## Results for crystals of space group Cmmm: maximum zone-centre phonon frequency without LO shift, density and transverse speed of sound

For 8 crystals of space group Cmmm, the maximum zone-centre phonon frequency without LO shift, density and transverse speed of sound were calculated with PET-OMat-S using UPET, and the results are collected in the table below.

| crystal | max. phonon at Γ, no LO shift (cm⁻¹) | density (g/cm³) | transverse speed of sound (km/s) |
|---|---|---|---|
| Cr5Co | 308.9 | 7.70 | 3.61 |
| AlInFe4B4 | 920.7 | 6.92 | 3.40 |
| MgNiF4 | 500.9 | 3.85 | 3.27 |
| Al3Rh5 | 358.2 | 8.93 | 2.97 |
| Co2PtRh | 244.5 | 13.27 | 2.79 |
| NbW3 | 225.1 | 16.10 | 2.57 |
| YOs2ReSi2 | 438.0 | 11.90 | 2.38 |
| ZrTa | 121.0 | 11.17 | 1.13 |

In terms of transverse speed of sound, the extremes are Cr5Co (3.61 km/s) and ZrTa (1.13 km/s). As a rule, though not in every case, the transverse speed of sound is lower where the density is higher. The tendency does not hold for Cr5Co and MgNiF4. The density is 7.70 g/cm³ for Cr5Co and 3.85 g/cm³ for MgNiF4, while the transverse speed of sound is 3.61 km/s and 3.27 km/s respectively, so the transverse speed of sound of Cr5Co is higher.